For this numerical experiment the volume per atom, elastic constant C12 and band gap of 8 crystals that contain lithium were calculated with PBE, using CP2K, and the results are collected in the following table. The mean atomic mass listed for each crystal follows from its formula alone and does not come from the calculations.

```
crystal                    volume per atom (Å³)  mean atomic mass (u)  C12 (GPa)  band gap (eV)
SrLi2Si2 (I4/mmm)                          21.2                 31.53      26.77            0.0
LiCu (CsCl type)                           12.9                 35.24      51.99            0.0
Li3Ga (Fm-3m)                              16.4                 22.64      -2.15            0.0
LiCuBrF (R3m)                              18.4                 42.35      37.28            0.6
Li2PdH4 (I4/mmm)                            9.7                 17.76       6.16            1.3
LiRePb2O6 (Fm-3m)                          12.9                 70.35      79.39            1.4
LiSrH3 (cubic perovskite)                  11.2                 19.52       9.29            1.8
LiCuHBr (R3m)                              17.3                 37.85      20.43            2.1
```

Of all the crystals listed, LiRePb2O6 shows the highest elastic constant C12 (79.39 GPa) and Li3Ga the lowest (-2.15 GPa). As a rule, though not without exceptions, the crystals with a higher elastic constant C12 are also those with a higher mean atomic mass. Not all crystals follow the trend, as SrLi2Si2 and LiCuHBr show. The elastic constant C12 is higher for SrLi2Si2 (26.77 GPa versus 20.43 GPa), but the mean atomic mass of SrLi2Si2, 31.53 u, is lower than that of LiCuHBr, 37.85 u. Splitting the table into the 3 crystals that contain hydrogen and the rest, we obtain mean elastic constant C12 values of 11.96 GPa and 38.66 GPa, respectively. With PBE, calculated band gaps tend to come out smaller than the measured values.